### Computed Fermi velocity and density of crystals of two elements

The following Fermi velocity and density of 8 crystals of two elements were calculated with VASP 6.6.1 at the LDA level.

```
crystal    structure  mean Fermi velocity (×10⁵ m/s)  density (g/cm³)
GaSb           I-4m2                          12.350              7.1
CuO      zinc blende                           2.946              6.2
GaSi       NiAs type                          12.063              4.7
Cu3Sn          P-6m2                           7.803              8.8
WMo        CsCl type                           6.561             15.2
VB              Cmcm                           3.983              5.9
BiI        CsCl type                           8.464              9.2
MgAl2          P-3m1                          11.676              2.4
```

No clear link between density and Fermi velocity appears among these crystals. The density of WMo, 15.2 g/cm³, is the highest density listed, while that of MgAl2, 2.4 g/cm³, is the lowest density.